**Table of Young's modulus and elastic constant C12 for crystals of two elements**

The workflow computed Young's modulus and elastic constant C12 for 14 crystals of two elements. It used r2SCAN+D3(BJ) as the method and the unnamed code as the program. The results are collected in the following table.

| crystal | Young's modulus (GPa) | C12 (GPa) |
|---|---|---|
| TaP (I4_1md) | 340.9 | 159.90 |
| GaSe (R3m) | 48.8 | 26.60 |
| NbTe2 (P6_3/mmc) | 52.2 | 28.56 |
| CuI2 (P4_2/nmc) | 19.5 | 15.13 |
| GeS2 (P4_2/nmc) | 48.4 | -3.05 |
| PdTe2 (CdI2 type) | 74.4 | 49.86 |
| NbSe2 (P6_3/mmc) | 58.9 | 52.63 |
| NiO2 (P6_3mc) | 126.0 | 93.07 |
| NiS2 (P6_3mc) | 73.1 | 71.49 |
| Lu2O3 (R-3) | 194.0 | 115.22 |
| Al2O3 (R-3) | 353.6 | 136.50 |
| CO2 (rutile) | 12.0 | 7.87 |
| SnS2 (P4_2/nmc) | 37.4 | 3.53 |
| CdS (wurtzite) | 44.9 | 54.72 |

For Al2O3, the Young's modulus is 353.6 GPa. No other crystal in the table reaches this value. At the other end, CO2 has the lowest Young's modulus, 12.0 GPa. Crystals with a higher elastic constant C12 mostly have a higher Young's modulus as well. CuI2 and GeS2 are an example of an exception. Although the elastic constant C12 of CuI2 is higher, at 15.13 GPa against -3.05 GPa, its Young's modulus is lower, at 19.5 GPa against 48.4 GPa. The comparison of CdS with NbTe2 gives another exception. CdS reaches the higher elastic constant C12 of the two, with 54.72 GPa for CdS and 28.56 GPa for NbTe2. For Young's modulus, the value of CdS is lower, with 44.9 GPa for CdS and 52.2 GPa for NbTe2.